# Calculated density, mean nearest-neighbour distance and formation energy of crystals that contain tin

Using SIESTA with PBEsol, we calculated the density, mean nearest-neighbour distance and formation energy of 7 crystals that contain tin. The table summarizes the values.

```
crystal      structure  density (g/cm³)  mean nearest-neighbour distance (Å)  formation energy (eV/atom)
CuAuSn2           P3m1             10.1                               2.6510                     −0.0841
MgSnN2           I-42d              5.0                               2.0974                     −0.5615
In2Ni2SnSb       P-4m2              8.2                               2.6719                     −0.1007
Ge4SnTe5            Cm              6.2                               2.8747                     −0.1445
ZnCu2SnSe3S         P1              5.4                               2.3577                     −0.3326
VSnPbC            P3m1              7.8                               2.2260                      0.8166
Cd2Sn2Te3Se       C2/m              6.8                               2.9706                     −0.3324
```

In most cases, a higher density goes together with a higher formation energy. One exception: CuAuSn2 has a higher density than VSnPbC (10.1 g/cm³ against 7.8 g/cm³), while the formation energy of CuAuSn2 is lower (−0.0841 eV/atom against 0.8166 eV/atom).